**Crystals of space group Cmm2 that contain oxygen: formation energy, lattice parameter a and lattice parameter b**

The data set covers 16 crystals of space group Cmm2 that contain oxygen. Their formation energy, lattice parameter a and lattice parameter b are computed values, from LDA calculations run in VASP. The mean atomic mass is not a calculated result. It follows directly from the chemical formula.

```
crystal    formation energy (eV/atom)  mean atomic mass (u)  a (Å)   b (Å)
VIrRu2O8                        -1.72                  47.8   6.32  6.3792
TiIrRu2O8                       -1.85                  47.5   6.33  6.3874
SiGeSn2O8                       -2.27                  38.8   6.35  6.3658
NbIrRu2O8                       -1.80                  51.3   6.41  6.5371
TaIr2WO8                        -1.96                  73.1   6.52  6.5872
HfGeSn2O8                       -2.49                  51.4   6.58  6.6098
Hf2VIrO8                        -2.90                  60.7   6.58  6.6499
Hf2NbVO8                        -3.38                  52.4   6.63  6.6610
Hf2TiNbO8                       -3.54                  52.1   6.65  6.6974
ScHf2NbO8                       -3.70                  51.9   6.68  6.7511
Hf2NbIrO8                       -3.00                  64.2   6.68  6.7193
Hf2TaIrO8                       -3.04                  71.5   6.68  6.7218
LuHf2NbO8                       -3.69                  62.7   6.75  6.8314
TaNbMo2O8                       -2.68                  49.5   6.87  6.8876
TaNb2WO8                        -2.73                  56.5   6.94  6.9589
WTeSe3O3                        -0.62                  74.5   7.71  9.5204
```

Crystals with a larger lattice parameter a generally also have a larger lattice parameter b, although the pattern is not without exceptions. One counter-example is SiGeSn2O8, whose lattice parameter a of 6.35 Å is larger than the 6.32 Å of VIrRu2O8. Even so, its lattice parameter b is smaller, at 6.3658 Å compared with 6.3792 Å.

WTeSe3O3 has the largest lattice parameter a of all entries, at 7.71 Å. At the other end is VIrRu2O8, with 6.32 Å. The mean lattice parameter a is 7.06 Å for the 3 crystals that contain tungsten and 6.58 Å for those that do not.